For 12 crystals of space group Fm-3m, band gaps were calculated with HSE06, using the unnamed code. The results are tabulated below. Before this step, each structure was relaxed with PBE. Mean atomic mass is not a calculated result. It follows from the formula.

```
crystal    mean atomic mass (u)  band gap (eV)
CaLaRu2O6                 47.71           0.00
Ba2CoMoO6                 52.55           0.00
BaLaRu2O6                 57.44           0.00
Ba2RuSnO6                 59.04           0.00
MgGe2TeO6                 39.32           3.31
CsLiTa2O6                 59.77           3.45
Ba2ZnMoO6                 53.20           3.54
Ba2TiSnO6                 53.72           4.22
Na6MnCl8                  31.77           5.20
Rb2HfCl6                  62.46           5.53
ZrMnF6                    32.52           5.67
Cs3AlF6                   53.97           8.29
```

In this set, mean atomic mass does not follow band gap in any clear way. For the 8 crystals that contain oxygen, the mean band gap comes to 1.81 eV. The other crystals give 6.17 eV.